# Crystals that contain silver: density and mean nearest-neighbour distance

Calculated density and mean nearest-neighbour distance of 8 crystals that contain silver. Method PBEsol, program VASP 6.6.1. The mean atomic mass is not calculated but taken from the formula.

```
crystal      structure  mean atomic mass (u)  density (g/cm³)  mean nearest-neighbour distance (Å)
Sc4Cu3AgO8        R-3m                 37.90            4.893                                 1.92
InAgS2            Ama2                 71.70            4.971                                 2.45
In3Ni6CuAg2      P-6m2                 81.33            8.740                                 2.52
AlCuAg2           P2/m                 76.57            8.544                                 2.61
AgRu              Cmmm                104.47           11.481                                 2.66
Li4ZnAg2Sn         R3m                 53.45            5.557                                 2.70
InAg              C2/m                111.34            9.151                                 2.85
AgAu2Sn           Pmm2                155.13           14.035                                 2.90
```

AgAu2Sn has the largest mean nearest-neighbour distance (2.90 Å), and Sc4Cu3AgO8 has the smallest mean nearest-neighbour distance (1.92 Å). Mostly, a crystal with a larger mean nearest-neighbour distance also has a higher density. For Li4ZnAg2Sn the mean nearest-neighbour distance is larger than for In3Ni6CuAg2 (2.70 Å, 2.52 Å), but the density is lower (5.557 g/cm³, 8.740 g/cm³).